Calculated volume per atom and density of crystals that contain silicon

The 9 crystals that contain silicon in the table below are compared by their volume per atom and density, which were computed with UPET at the PET-OMat-S level. The column for mean atomic mass follows from the formula alone and is therefore not a calculated result.

| crystal | volume per atom (Å³) | mean atomic mass (u) | density (g/cm³) |
|---|---|---|---|
| Pt2SiGe (Pmn2_1) | 16.07 | 122.72 | 12.68 |
| Co2NiIrSi4 (Pm) | 12.53 | 60.14 | 7.97 |
| ZrHf2Ti4NbSi8 (Pmm2) | 16.15 | 59.83 | 6.15 |
| Si5Pb (P-1) | 23.22 | 57.94 | 4.14 |
| Si5Sn3C4 (P3m1) | 16.48 | 45.38 | 4.57 |
| Si4Ge (C2/m) | 20.98 | 36.99 | 2.93 |
| Si4Ge (Cm) | 20.98 | 36.99 | 2.93 |
| ZrSiO4 (P-6m2) | 23.72 | 30.55 | 2.14 |
| Si2SnCO8 (P3m1) | 17.74 | 26.24 | 2.46 |

The volume per atom ranges from 12.53 Å³ for Co2NiIrSi4, which has the smallest volume per atom, up to 23.72 Å³ for ZrSiO4, which has the largest volume per atom. The volume per atom and the density appear to be inversely linked, since a larger volume per atom generally comes with a lower density in this set. Si5Pb does not follow this trend, however: its volume per atom is larger than that of Si2SnCO8 (23.22 Å³ against 17.74 Å³), yet its density, 4.14 g/cm³, is higher than the 2.46 g/cm³ of Si2SnCO8. For Si5Pb the mean atomic mass is 57.94 u, while for Si2SnCO8 it is 26.24 u. Because density is obtained by dividing the mean atomic mass by the volume per atom, this higher mass is why Si5Pb is the denser crystal, even though its volume per atom is larger. Pt2SiGe and ZrHf2Ti4NbSi8 have nearly the same volume per atom (16.07 Å³ and 16.15 Å³), but their density differs clearly, being 12.68 g/cm³ for Pt2SiGe and 6.15 g/cm³ for ZrHf2Ti4NbSi8.